The table covers 11 sheets that contain tellurium. Its columns give the mean nearest-neighbour distance, minimum direct gap and layer spacing, as calculated with LDA in GPAW.

| crystal | form | mean nearest-neighbour distance (Å) | minimum direct gap (eV) | layer spacing (Å) |
|---|---|---|---|---|
| GaTe | 2 layers | 2.52 | 1.344 | 8.1927 |
| WTeS | turned 180°, S over Te | 2.49 | 0.532 | 7.1608 |
| MoTeSe | 3 layers | 2.57 | 1.357 | 6.6265 |
| BiSbTe2S | 2 layers | 2.90 | 0.395 | 9.5486 |
| BiSbTe3 | 2 layers | 3.02 | 0.432 | 9.9364 |
| Bi2Te2Se | parallel, Te over Bi | 3.01 | 0.588 | 10.1217 |
| WTeSe | turned 180°, Se over a hollow | 2.57 | 1.041 | 6.8677 |
| GaInTe2 | turned 180°, Te over In | 2.64 | 1.016 | 8.4604 |
| MoTe2 | parallel, Te over a hollow | 2.68 | 1.154 | 6.8915 |
| BiAsTeSe2 | turned 180°, Te over Bi | 2.80 | 0.523 | 9.5163 |
| Bi2Te3 | 2 layers | 3.06 | 0.498 | 9.9765 |

- The smallest minimum direct gap is found for BiSbTe2S, with 0.395 eV. The largest is found for MoTeSe, with 1.357 eV.
- Crystals with a larger layer spacing mostly have a smaller minimum direct gap.
- The tendency does not hold for Bi2Te2Se and BiSbTe2S. The layer spacing of Bi2Te2Se is larger: 10.1217 Å against 9.5486 Å. But its minimum direct gap is larger: 0.588 eV against 0.395 eV.
- GaTe is another exception. Its layer spacing of 8.1927 Å is larger than that of WTeSe (6.8677 Å), yet its minimum direct gap of 1.344 eV is larger than the 1.041 eV of WTeSe.
- Averaged over the 5 crystals that contain bismuth, the minimum direct gap is 0.487 eV. Averaged over the others, it is 1.074 eV.